The table lists 14 crystals that contain strontium. For each, it gives the elastic constant C12 and volume per atom. The values were calculated with MACE-MPA-0 in MACE 0.3.16.

\begin{tabular}{lrrr}
\hline
crystal & structure & C12 (GPa) & volume per atom (Å³) \\
\hline
KSrNbPO6 & F-43m & 123.1 & 11.414 \\
Sr2FeNiO6 & P4/mmm & 82.9 & 11.958 \\
SrCaRu2O6 & Fm-3m & 140.5 & 12.412 \\
Sr2GePbO6 & P4/mmm & 75.7 & 13.770 \\
Sr2FeBiO6 & Fm-3m & 97.8 & 13.862 \\
SrSn2PbO6 & Fm-3m & 74.6 & 13.904 \\
Sr2YRuO6 & R-3 & 126.6 & 14.177 \\
Sr3HfRuO7 & I4mm & 70.8 & 14.275 \\
Sr2ZrPbO6 & P4/m & 85.4 & 14.893 \\
SrZrCO & P3m1 & 72.2 & 18.991 \\
BaSrPt10 & P6/mmm & 110.6 & 19.578 \\
SrMnSi2 & I4/mmm & 43.0 & 20.756 \\
SrCd2Sb2 & P-3m1 & 32.1 & 31.395 \\
SrHg & CsCl type & 17.3 & 32.787 \\
\hline
\end{tabular}

Of all the crystals, SrHg reached the largest volume per atom: 32.787 Å³. KSrNbPO6 had the smallest volume per atom: 11.414 Å³. A higher elastic constant C12 generally went with a smaller volume per atom. This was a tendency, not a strict rule. An exception appeared with Sr2YRuO6. Its elastic constant C12 of 126.6 GPa exceeded the 82.9 GPa of Sr2FeNiO6. Its volume per atom of 14.177 Å³ was nonetheless larger than that of Sr2FeNiO6, which was 11.958 Å³. The 10 crystals that contain oxygen had a mean volume per atom of 13.966 Å³. The others averaged 26.129 Å³.